Log entry: maximum gap near the Fermi level, change in volume per atom and distance to the site's neighbours of point defects in crystals that contain copper

Calculated values, PBEsol in VASP: maximum gap near the Fermi level, change in volume per atom and distance to the site's neighbours for 8 point defects in crystals that contain copper, one row per crystal.

| crystal | crystal structure | defect | max. gap near the Fermi level (eV) | change in volume (%) | mean distance to neighbours (Å) |
|---|---|---|---|---|---|
| Na3CuO2 | Ibam | Ca-doped, cell of 24 atoms | 1.03 | 4.14 | 2.2927 |
| AlCuCl4 | P-42c | Si-doped, cell of 24 atoms | 1.38 | 2.91 | 2.2095 |
| Zn2GaCuS4 | I-42m | Sn-doped, cell of 32 atoms | 0.56 | 2.54 | 2.5551 |
| GaCuO2 | P6_3/mmc | 6.25% F | 0.52 | 2.18 | 2.0941 |
| Cu2HgSiS4 | Pmn2_1 | In-doped, cell of 32 atoms | 0.30 | 0.84 | 2.6315 |
| LaCuO2 | R-3m | Zn-doped, cell of 32 atoms | 2.06 | 0.54 | 1.8435 |
| SrCu2O2 | I4_1/amd | 12.5% N | 1.59 | 0.51 | 1.7941 |
| TaCu3Se3S | R3m | Ti-doped, cell of 32 atoms | 1.55 | −0.52 | 2.3778 |

Where the distance to the site's neighbours is larger, the maximum gap near the Fermi level is usually smaller. The rule is not strict. I note Ti-doped TaCu3Se3S as an exception. Against GaCuO2 with 6.25% F, it has the larger distance to the site's neighbours (2.3778 Å against 2.0941 Å), while its maximum gap near the Fermi level is larger (1.55 eV against 0.52 eV).